### Results for crystals that contain cadmium: effective electron mass and volume per atom

The table below lists the effective electron mass and volume per atom of 17 crystals that contain cadmium, calculated with r2SCAN+rVV10 in the unnamed code. The mean atomic mass requires no calculation of the crystal, as it is fixed by the chemical formula.

```
crystal        structure  electron mass (mₑ)  mean atomic mass (u)  volume per atom (Å³)
CdPbI4              R-3m                0.45                 137.9                38.856
MgCd4Te5             R3m                0.11                 111.2                34.358
Zn5CdTe3Se3         P3m1                0.12                  88.3                26.193
CdCoSe2            P-4m2                0.97                  82.3                23.495
Zn2Cd2SeS3          P3m1                0.16                  66.3                22.858
Cr2CdS4           spinel                0.30                  49.2                19.204
MgCd2Pb3O6          Imm2                0.39                  80.6                17.572
Mg5CdPb6O12         I4mm                0.43                  69.5                17.567
ZnCdSn2O4           P4mm                0.38                  59.9                14.865
MgZnCd2O4           Amm2                0.20                  47.3                14.401
HfCdN2              P3m1                0.23                  79.7                13.518
V2MnCdO7              C2                1.93                  34.7                13.027
La2MnCdO6            R-3                1.46                  54.1                12.759
HfCdN2          I4_1/amd                0.23                  79.7                12.592
Mg4Cd3O7            C2/m                0.27                  39.0                10.979
Cd4SiGeSn2O12        R-3                0.21                  49.0                10.855
MgCdH4O4            C2/m                0.38                  20.5                 8.793
```

No clear relation between the mean atomic mass and the effective electron mass can be seen in this table. No crystal in the table exceeds the effective electron mass of V2MnCdO7, which is 1.93 mₑ, and none falls below that of MgCd4Te5, which is 0.11 mₑ.